For this exercise I calculated the volume per atom and density of 9 crystals that contain nitrogen with r2SCAN+rVV10, running the unnamed code, and collected the results in the table below. Unlike the other columns, the mean atomic mass needs no calculation beyond the formula.

| crystal | mean atomic mass (u) | volume per atom (Å³) | density (g/cm³) |
|---|---|---|---|
| Hf2PbN4 (Pmm2) | 88.60 | 16.09 | 9.14 |
| GaAs3N4 (Pm) | 43.81 | 15.27 | 4.77 |
| GaN (wurtzite) | 41.87 | 11.30 | 6.15 |
| TaN (P-62m) | 97.48 | 11.29 | 14.34 |
| GaN (Cmcm) | 41.87 | 11.13 | 6.25 |
| AlN (wurtzite) | 20.49 | 10.37 | 3.28 |
| Ti2SiN4 (C2/m) | 25.69 | 10.02 | 4.26 |
| Si3N4 (P-43m) | 20.04 | 9.81 | 3.39 |
| GaAl3N4 (P4/mmm) | 25.84 | 8.50 | 5.05 |

The highest density in the table belongs to TaN (14.34 g/cm³), the lowest to AlN (3.28 g/cm³). I see a tendency for density and mean atomic mass to go up together, with some exceptions. Compare GaN (wurtzite) with GaAs3N4: with density values of 6.15 g/cm³ and 4.77 g/cm³, the density of GaN (wurtzite) is higher. Its mean atomic mass, however, is lower, at 41.87 u against 43.81 u. GaAs3N4 is less dense than GaN (wurtzite) even though its atoms are heavier. The reason is that they take up more room: 15.27 Å³ per atom against 11.30 Å³. Since density is the mean atomic mass divided by the volume per atom, this explains it fully.